The minimum direct gaps of crystals with the cubic perovskite structure that contain fluorine

In this table you will find 17 crystals with the cubic perovskite structure that contain fluorine. I computed their minimum direct gaps with G0W0@PBE, running VASP 6.6.1. For the structures I relied on a prior relaxation with PBEsol, a separate method from the one behind these numbers. One column differs from the others: the mean atomic mass is given by the formula, not by the calculations.

\begin{tabular}{lrr}
\hline
crystal & mean atomic mass (u) & minimum direct gap (eV) \\
\hline
KHgF3 & 59.34 & 5.3 \\
CsCdF3 & 60.46 & 7.4 \\
CsMgF3 & 42.84 & 10.6 \\
CsPbF3 & 79.42 & 4.4 \\
KMgF3 & 24.08 & 11.7 \\
RbZnF3 & 41.57 & 8.6 \\
LiCdF3 & 35.27 & 7.4 \\
KCaF3 & 27.23 & 10.1 \\
MgAgF3 & 37.83 & 5.8 \\
NaMgF3 & 20.86 & 10.8 \\
KZnF3 & 32.29 & 9.2 \\
LiMgF3 & 17.65 & 10.5 \\
RbCdF3 & 50.97 & 7.8 \\
BaLiF3 & 40.25 & 9.9 \\
CsCaF3 & 46.00 & 10.5 \\
CaLiF3 & 20.80 & 10.8 \\
CsHgF3 & 78.10 & 4.8 \\
\hline
\end{tabular}

If we sort the table by minimum direct gap, CsPbF3 comes at one end with 4.4 eV and KMgF3 at the other with 11.7 eV. Where the minimum direct gap is larger, the mean atomic mass is mostly lower. Not every pair fits. For CsMgF3 and KZnF3 the minimum direct gap is 10.6 eV and 9.2 eV, the mean atomic mass 42.84 u and 32.29 u, so CsMgF3 has the higher mean atomic mass in spite of its larger minimum direct gap.